## The minimum direct gap, mean nearest-neighbour distance and density of crystals that contain arsenic

I ran PBE+D4 calculations in CP2K 2026.2 for 6 crystals that contain arsenic, and the table below gives the minimum direct gap, mean nearest-neighbour distance and density that came out of them.

```
crystal     structure  minimum direct gap (eV)  mean nearest-neighbour distance (Å)  density (g/cm³)
Al2AsP          P-4m2                    1.491                               2.3938             3.09
AlGa7As7P          Cm                    0.619                               2.4329             4.92
AlGa2As3         P3m1                    0.729                               2.4575             4.72
AlGa2SbAs2       Imm2                    0.440                               2.5061             4.86
Al2AsP           P3m1                    1.979                               2.3895             3.08
BaCd2As2        P-3m1                    0.197                               2.8714             6.15
```

- No crystal in the table has a minimum direct gap above that of Al2AsP (P3m1), which is 1.979 eV, or below that of BaCd2As2, which is 0.197 eV.
- The minimum direct gap and the density broadly run against each other here, so that a larger minimum direct gap usually comes with a lower density.
- Not every pair fits, though. AlGa7As7P has a minimum direct gap of 0.619 eV and AlGa2SbAs2 one of 0.440 eV, so AlGa7As7P is the one with the larger minimum direct gap, and still its density of 4.92 g/cm³ is higher than the 4.86 g/cm³ of AlGa2SbAs2.
- If you separate out the 3 crystals that contain phosphorus, their mean minimum direct gap is 1.363 eV, against 0.455 eV for the remaining ones.